Maximum atomic spin moment and maximum gap near the Fermi level computed for magnesium-doped crystals that contain oxygen

For 7 magnesium-doped crystals that contain oxygen, the table reports maximum atomic spin moment and maximum gap near the Fermi level as obtained from calculations with PBEsol. These calculations were carried out in GPAW.

| crystal | crystal structure | defect | max. spin moment of an atom (μB) | max. gap near the Fermi level (eV) |
|---|---|---|---|---|
| FeBO3 | R-3c | Mg-doped, cell of 40 atoms | 3.75 | 0.279 |
| NbFeO4 | I-4m2 | Mg-doped, cell of 36 atoms | 3.69 | 0.227 |
| BiFeO3 | R3c | Mg-doped, cell of 30 atoms | 3.60 | 0.352 |
| Co3O4 | Fd-3m | Mg-doped, cell of 28 atoms | 2.16 | 0.234 |
| HfO2 | Pca2_1 | Mg-doped, cell of 24 atoms | 0.26 | 4.155 |
| In2Ge2O7 | Fd-3m | Mg-doped, cell of 44 atoms | 0.05 | 1.478 |
| Sc2AlInO6 | R3 | Mg-doped, cell of 40 atoms | 0.05 | 3.843 |

- The 3 crystals that contain iron have a mean maximum atomic spin moment of 3.68 μB. The remaining crystals average 0.63 μB.
- The data show a tendency for the maximum atomic spin moment and the maximum gap near the Fermi level to move in opposite directions. A crystal with a larger maximum atomic spin moment mostly has a smaller maximum gap near the Fermi level.
- A counterexample is found in Mg-doped HfO2 and Mg-doped In2Ge2O7. With 0.26 μB against 0.05 μB, Mg-doped HfO2 has the larger maximum atomic spin moment. With 4.155 eV against 1.478 eV, its maximum gap near the Fermi level is still larger than that of Mg-doped In2Ge2O7.